**Shear modulus and longitudinal speed of sound of crystals that contain hafnium from calculation**

The following table gives the shear modulus and longitudinal speed of sound for 9 crystals that contain hafnium. These values come from MACE-MPA-0 calculations carried out in MACE 0.3.16.

```
crystal             shear modulus (GPa)  longitudinal speed of sound (km/s)
Hf2In2O7 (C2/m)                    27.7                               4.528
Ba2Hf2S5O (I4/mmm)                 41.2                               4.741
Hf2TiNiSi4 (Pm)                    54.3                               5.259
HfWO5 (Pmn2_1)                     66.9                               6.066
HfTi2NbO8 (C2/m)                   81.8                               7.076
ZrHfNbN3 (I4mm)                   114.4                               6.726
Zr2Hf3N5 (I4/mmm)                 126.8                               6.299
ZrHfTi4N6 (Pm)                    137.5                               7.766
HfMo2N3 (P-3m1)                   141.8                               6.844
```

Crystals with a higher longitudinal speed of sound tend to have a higher shear modulus as well. Compared with Zr2Hf3N5, HfTi2NbO8 has a higher longitudinal speed of sound (7.076 km/s against 6.299 km/s) but a lower shear modulus (81.8 GPa against 126.8 GPa), contrary to the trend. For the 4 crystals that contain nitrogen, the mean shear modulus is 130.1 GPa. The remaining crystals average 54.4 GPa. The shear modulus spans from 27.7 GPa for Hf2In2O7 to 141.8 GPa for HfMo2N3.